### Surface energy and minimum direct gap across films with (010) faces

Calculated values of surface energy and minimum direct gap for 13 films with (010) faces follow. All runs used PBE in VASP.

| crystal | crystal structure | film | surface energy (J/m²) | minimum direct gap (eV) |
|---|---|---|---|---|
| InAlN2(010) | Pmc2_1 | 11.6 Å | 1.447 | 1.1 |
| GaInN2(010) | Pmc2_1 | 11.8 Å | 1.367 | 0.5 |
| Al2GaP3(010) | Imm2 | 5.8 Å | 0.970 | 0.7 |
| Ba2LaTaO6(010) | C2/m | 6.1 Å | 0.906 | 2.2 |
| SiGeO4(010) | P2_1/c | 10.9 Å | 0.834 | 2.7 |
| Al2GaInP4(010) | Cm | 6.0 Å | 0.800 | 0.6 |
| Al2GaIn2P5(010) | Cm | 6.0 Å | 0.758 | 0.8 |
| Al2GaIn2As5(010) | Cm | 8.4 Å | 0.537 | 1.2 |
| Sc2Se3(010) | Pnma | 5.7 Å | 0.530 | 1.3 |
| Na2S(010) | Pnma | 8.6 Å | 0.393 | 1.9 |
| TlAgSe(010) | Pnma | 4.7 Å | 0.155 | 1.0 |
| LiSbSe2(010) | Cm | 5.7 Å | 0.095 | 0.8 |
| GeSnS2(010) | Cm | 4.0 Å | 0.083 | 1.6 |

Across these entries, surface energy and minimum direct gap vary without a clear connection. SiGeO4(010) has the largest minimum direct gap in the table (2.7 eV), and GaInN2(010) has the smallest (0.5 eV). Averaged over the 5 crystals that contain gallium, the minimum direct gap is 0.8 eV. The remaining crystals average 1.6 eV.